This table gathers calculated formation energy, density and lattice parameter a for 21 crystals of space group P-3m1 that contain nitrogen. The calculations were done in VASP with LDA. The column with the mean atomic mass needs no calculation, since the formula fixes it.

| crystal | formation energy (eV/atom) | density (g/cm³) | a (Å) | mean atomic mass (u) |
|---|---|---|---|---|
| Sc2BN3 | −1.139 | 4.4 | 2.97 | 24 |
| Sc2AlN3 | −2.027 | 4.4 | 3.05 | 26 |
| Sc2VN3 | −2.031 | 5.1 | 3.03 | 30 |
| Sc5GaN6 | −1.983 | 4.9 | 3.12 | 32 |
| Sc5InN6 | −1.921 | 5.3 | 3.17 | 35 |
| YSc2N3 | −2.199 | 5.1 | 3.23 | 37 |
| NbAlN2 | −1.438 | 6.6 | 2.89 | 37 |
| TiNbCrN3 | −1.351 | 7.0 | 3.00 | 39 |
| Sc2InN3 | −1.542 | 6.0 | 3.20 | 41 |
| Zr2TiN3 | −2.147 | 7.0 | 3.13 | 45 |
| TiNb2N3 | −1.590 | 7.6 | 3.03 | 46 |
| Ti3WN4 | −1.599 | 8.4 | 2.85 | 48 |
| VMo3N4 | −1.019 | 8.8 | 2.80 | 49 |
| Ti4Nb2CN | −0.778 | 6.2 | 2.92 | 50 |
| HfTi2CN2 | −1.793 | 8.6 | 3.07 | 52 |
| CrWMo2N4 | −0.793 | 10.8 | 2.80 | 60 |
| Hf2Ti4CN | −0.817 | 8.4 | 2.99 | 72 |
| Ti4Ta2CN | −0.788 | 9.0 | 2.93 | 72 |
| HfNbN2 | −1.854 | 11.6 | 3.02 | 75 |
| HfMoN2 | −1.292 | 12.0 | 2.91 | 76 |
| Ta3WN4 | −1.258 | 15.7 | 2.88 | 98 |

Averaged over the 3 crystals that contain molybdenum, the lattice parameter a is 2.84 Å. For the rest it is 3.03 Å. As a rule of thumb for this table, the lattice parameter a is smaller in crystals whose formation energy is higher. Not every pair fits. Hf2Ti4CN has a formation energy of −0.817 eV/atom and Ti3WN4 one of −1.599 eV/atom, so the formation energy of Hf2Ti4CN is higher, but the lattice parameter a of Hf2Ti4CN is larger: 2.99 Å, compared with 2.85 Å for Ti3WN4.

LDA usually gives volumes slightly smaller than measured ones, and so densities that are slightly too high.